## Calculated basal-plane Drude plasma energy, lattice parameter c and density of crystals of space group R3m

This table contains the basal-plane Drude plasma energy, lattice parameter c and density of 18 crystals of space group R3m. All values were obtained from calculations with PBEsol in GPAW 26.7.0.

```
crystal,basal-plane Drude plasma energy (eV),c (Å),density (g/cm³)
TiTaC,4.30,14.4829,10.04
NbVBC,4.24,15.0706,6.68
NbVCS,4.59,17.1253,6.30
NbWC,5.99,14.6944,12.31
TaVC2,4.38,16.0223,8.52
ZrTaCN,7.32,15.6526,10.84
TaMoCN,6.65,15.2690,11.84
Ta2GaC,5.85,20.4921,13.14
TaSiC2,3.78,16.5771,7.93
V2GeC,4.63,18.4316,6.70
TaNbCN,8.00,15.3405,11.51
V2GaC,4.63,19.3001,6.53
TiNbC,4.27,14.4792,6.35
TiTaC2,4.28,16.4080,7.86
HfTaCN,7.56,15.5810,14.18
TaGeC2,3.88,17.0075,8.76
TaWC,5.69,14.6824,16.09
GaMo2C,5.79,19.8316,8.79
```

The highest basal-plane Drude plasma energy in the table belongs to TaNbCN, at 8.00 eV, while the lowest is that of TaSiC2, at 3.78 eV. On the whole, the density is higher where the basal-plane Drude plasma energy is higher. NbVCS departs from this tendency: its basal-plane Drude plasma energy is higher than that of TaSiC2 (4.59 eV against 3.78 eV), yet its density is lower (6.30 g/cm³ against 7.93 g/cm³). Averaged over the 4 crystals that contain nitrogen, the basal-plane Drude plasma energy is 7.38 eV. For the others, the mean is 4.74 eV. Some of the crystals considered here exist only on paper, and calculations of this kind cannot reveal which of them can be made.